Computed maximum gap near the Fermi level, change in volume per atom, distance to the site's neighbours and substitution energy of selected scandium-doped crystals

We calculated the maximum gap near the Fermi level, change in volume per atom, distance to the site's neighbours and substitution energy of 11 scandium-doped crystals with r2SCAN+rVV10, using the unnamed plane-wave code. The results are summarized in the table.

```
crystal     crystal structure                                                              defect  max. gap near the Fermi level (eV)  change in volume (%)  mean distance to neighbours (Å)  substitution energy (eV)
BaSr2Ti3O9              P-3m1                                          Sc-doped, cell of 30 atoms                               2.603                  2.65                            2.061                     1.732
WMoSe2S2                P-6m2                                          Sc-doped, cell of 24 atoms                               0.337                  2.20                            2.510                    -0.446
TiSiC2                    R3m  Sc-doped, −1% biaxial strain in the (0001) plane, cell of 64 atoms                               1.453                  0.44                            2.139                     1.863
Mg2InAgTe4              I-42m                                          Sc-doped, cell of 40 atoms                               1.806                  0.03                            2.782                    -1.713
Cu2ZnSnS4                 I-4                                          Sc-doped, cell of 32 atoms                               0.707                 -0.18                            2.444                    -3.099
LiLa2FeO6                 R-3                                          Sc-doped, cell of 40 atoms                               1.260                 -0.22                            2.466                     1.647
Bi4Sb2Te9                C2/m                                          Sc-doped, cell of 30 atoms                               0.873                 -0.51                            2.970                    -3.189
Ge2BiSbTe5                R3m                                          Sc-doped, cell of 36 atoms                               0.222                 -0.70                            2.964                    -2.809
La2O3                   P-3m1                                          Sc-doped, cell of 45 atoms                               4.160                 -0.84                            2.526                     0.364
SnS2                   P6_3mc                                          Sc-doped, cell of 24 atoms                               1.054                 -2.50                            2.577                    -2.502
CaWO4                  I4_1/a                                          Sc-doped, cell of 48 atoms                               3.937                 -2.62                            2.257                     1.017
```

Of all entries, Sc-doped Bi4Sb2Te9 shows the lowest substitution energy, -3.189 eV, while Sc-doped TiSiC2 shows the highest, 1.863 eV. In most cases, a crystal whose substitution energy is higher has a smaller distance to the site's neighbours. One exception is Sc-doped Mg2InAgTe4. Its substitution energy of -1.713 eV is higher than the -3.099 eV of Sc-doped Cu2ZnSnS4, but its distance to the site's neighbours, 2.782 Å, is larger than that of Sc-doped Cu2ZnSnS4, 2.444 Å.

The energies refer to neutral defects, formed by exchanging atoms with the pure elements.